Given below are maximum atomic spin moments of 10 crystals of four elements, as calculated with MS2 using VASP 6.6.1. Relaxation of the structures was done earlier, with PBEsol, a different method. The mean atomic mass is not a calculated result. It follows from the formula.

| crystal | mean atomic mass (u) | max. spin moment of an atom (μB) |
|---|---|---|
| VMnBi2Br2 (Pm) | 114 | 4.15 |
| TiVCu3Pb3 (P4mm) | 114 | 2.14 |
| MnBiSeS (P3m1) | 94 | 3.14 |
| MnCrNi2As2 (Pmm2) | 62 | 2.79 |
| CrFe2Co2Ni7 (P-4m2) | 58 | 3.02 |
| HfTi2WO8 (Cmm2) | 49 | 0.81 |
| MgCd2CoO4 (R3m) | 47 | 2.60 |
| HfTi2VO8 (Cmm2) | 38 | 0.96 |
| Ca2CrCl2O2 (I4/mmm) | 34 | 3.51 |
| Mn4FeCuO8 (F-43m) | 33 | 3.69 |

Of all entries, VMnBi2Br2 has the largest maximum atomic spin moment (4.15 μB) and HfTi2WO8 the smallest (0.81 μB). No consistent trend links the mean atomic mass to the maximum atomic spin moment across these crystals. The mean maximum atomic spin moment is 1.30 μB for the 3 crystals that contain titanium and 3.27 μB for all others.